### Table: distance to the site's neighbours and change in volume per atom of point defects in crystals that contain silicon

For 9 point defects in crystals that contain silicon, the distance to the site's neighbours and change in volume per atom were calculated with PBE using Quantum ESPRESSO, and the results are collected in the table below.

| crystal | crystal structure | defect | mean distance to neighbours (Å) | change in volume (%) |
|---|---|---|---|---|
| NbSi2C3 | R3 | N-doped, cell of 24 atoms | 1.9559 | -0.859 |
| FeRu2Si | Heusler | Co-doped, cell of 32 atoms | 2.5208 | -0.666 |
| Si4SnC5 | R3m | 20% N | 1.9173 | -0.460 |
| TiSiGe | F222 | 8.33% Nb | 2.7591 | 0.214 |
| HfTiSi2O8 | I-4m2 | N-doped, cell of 36 atoms | 1.7335 | 0.564 |
| MoSiC2 | R3m | B-doped, cell of 28 atoms | 1.9751 | 1.156 |
| Si2GeC3 | P3m1 | Ga-doped, cell of 24 atoms | 2.0517 | 1.236 |
| Si3N4 | I-43d | 12.5% C | 1.8275 | 2.413 |
| Ta3Si | Pm-3n | 25% Bi | 3.0147 | 4.399 |

Of the crystals in the table, Ta3Si with 25% Bi has the largest change in volume per atom (4.399 %) and N-doped NbSi2C3 the smallest change in volume per atom (-0.859 %). In this table there is no clear relation between the change in volume per atom and the distance to the site's neighbours.